## Point defects in crystals that contain hafnium: density of states near the Fermi level, distance to the site's neighbours and change in volume per atom

Calculated data: density of states near the Fermi level, distance to the site's neighbours and change in volume per atom of 6 point defects in crystals that contain hafnium. Method: PBEsol. Program: VASP.

| crystal | crystal structure | defect | DOS within 0.4 eV of the Fermi level (states/eV per atom) | mean distance to neighbours (Å) | change in volume (%) |
|---|---|---|---|---|---|
| Zr3HfC3N | R3m | W-doped, cell of 32 atoms | 0.233 | 2.23 | −1.020 |
| HfTi3N2 | Amm2 | O-doped, cell of 24 atoms | 0.498 | 2.10 | −0.068 |
| Hf5CN4 | R-3m | 8.33% O | 0.273 | 2.34 | 0.122 |
| HfTi3C2N2 | Pmmm | 12.5% O | 0.283 | 2.27 | 0.255 |
| ZrHf5N6 | P-6m2 | 5.56% B | 0.248 | 2.28 | 1.075 |
| HfPtSi2 | Pmn2_1 | As-doped, cell of 32 atoms | 0.355 | 2.77 | 1.349 |

A larger distance to the site's neighbours mostly goes with a larger change in volume per atom in this table. Compare W-doped Zr3HfC3N with O-doped HfTi3N2. W-doped Zr3HfC3N has the larger distance to the site's neighbours (2.23 Å against 2.10 Å), but its change in volume per atom is smaller (−1.020 % against −0.068 %). The change in volume per atom of As-doped HfPtSi2 is 1.349 %, the largest here. The change in volume per atom of W-doped Zr3HfC3N is −1.020 %, the smallest here. Crystals that contain carbon number 3. On average their change in volume per atom is −0.214 %. For the remaining crystals it is 0.785 %.